### Worked example: Young's modulus, formation energy and elastic constant C12 of crystals of space group P4/mmm

In this exercise we work with 19 crystals of space group P4/mmm, whose Young's modulus, formation energy and elastic constant C12 were computed at the PET-MAD-S 1.6 level in UPET.

```
crystal     Young's modulus (GPa)  formation energy (eV/atom)  C12 (GPa)
Sr2AsH                      68.00                     -1.0321         27
MgPbS2                      87.02                     -1.0193         58
NaAgF2                      38.80                     -2.0228         64
Ta2NbRu3                   134.43                     -0.3291        135
Y2PCl3                      81.63                     -2.1066         21
TaAlRu2                    300.12                     -0.7355        135
TaVRu2                     169.02                     -0.3300        111
BaSrLi2Cl6                  57.32                     -2.4763         29
BaAlS2F                    137.46                     -2.3509         53
HgGeTeS                     77.93                     -0.0011         60
Y2Sc5GaN8                  326.04                     -1.8305         76
CsHg4As3                    25.15                     -0.0198         17
ZnSnSeS                     76.36                     -0.4213         59
TaW2Mo3                    256.77                     -0.0794        133
Cs2LiGaI6                   21.29                     -1.2895          8
LiAgCl2                     34.81                     -1.3365         38
RbLiAu2                     31.61                     -0.3045         23
TiMo3                      198.15                     -0.1209        100
La2MgInAg4                  16.78                     -0.3298         58
```

The 4 crystals that contain tantalum have a mean elastic constant C12 of 128 GPa. The others average 46 GPa. Elastic constant C12 and Young's modulus tend to move together here, a higher elastic constant C12 mostly coming with a higher Young's modulus. La2MgInAg4 runs against this trend. Its elastic constant C12 is higher than that of Y2PCl3 (58 GPa against 21 GPa), yet its Young's modulus is lower (16.78 GPa against 81.63 GPa).